## Table of band gaps for crystals that contain arsenic

The band gaps of 7 crystals that contain arsenic were calculated with B3LYP. The program was the unnamed code. The results are in the table. The structures used here come from an earlier relaxation with PBE. The mean atomic mass needs no calculation of the crystal. The formula is enough.

| crystal | structure | band gap (eV) | mean atomic mass (u) |
|---|---|---|---|
| GaAs | zinc blende | 1.12 | 72 |
| Al2BiAs | P-4m2 | 1.05 | 84 |
| AlGa2As3 | I-4m2 | 1.71 | 65 |
| AlAs | zinc blende | 2.79 | 51 |
| FeAs2 | Pnnm | 1.70 | 69 |
| OsAs2 | Pnnm | 1.66 | 113 |
| BAs | zinc blende | 2.51 | 43 |

The mean atomic mass and the band gap mostly move in opposite ways. A crystal with a higher mean atomic mass usually has a smaller band gap. Not every pair follows the trend. Take AlAs and BAs, with a mean atomic mass of 51 u and 43 u. The band gap values are 2.79 eV and 2.51 eV. So the band gap of AlAs is larger, against the trend.

In the series BAs 2.51 eV, AlAs 2.79 eV, GaAs 1.12 eV, one element moves down its group. The band gap shows no steady rise or fall. AlAs has the largest band gap in the table, 2.79 eV. The smallest band gap belongs to Al2BiAs, with 1.05 eV.